**Films with (110) faces: calculated work function and density of states near the Fermi level**

The following table summarises the work function and density of states near the Fermi level of 9 films with (110) faces, each calculated with LDA as implemented in SIESTA 5.4.2. All structures were taken from an earlier relaxation with PBE.

| crystal | crystal structure | film | work function (eV) | DOS within 0.2 eV of the Fermi level (states/eV per atom) |
|---|---|---|---|---|
| NiCuIrRu(110) | Pmm2 | 8.7 Å | 5.4 | 1.16 |
| AlPt(110) | P4/mmm | 13.7 Å | 5.0 | 0.34 |
| Fe3Co2Pt(110) | P4/mmm | 5.9 Å | 4.9 | 0.94 |
| AlNi(110) | CsCl type | 16.4 Å | 4.8 | 0.46 |
| NiRu3(110) | Cmc2_1 | 13.5 Å | 4.8 | 1.32 |
| InSn(110) | P4/mmm | 11.7 Å | 4.1 | 0.51 |
| Ta2VC3(110) | I4/mmm | 6.6 Å | 3.9 | 0.54 |
| HfTi3(110) | P4/mmm | 8.5 Å | 3.5 | 1.61 |
| ZrTaC2(110) | P4/mmm | 4.6 Å | 3.3 | 0.31 |

No clear trend links the work function to the density of states near the Fermi level in this table. The highest density of states near the Fermi level in the table belongs to HfTi3(110), with 1.61 states/eV per atom, and the lowest density of states near the Fermi level to ZrTaC2(110), with 0.31 states/eV per atom.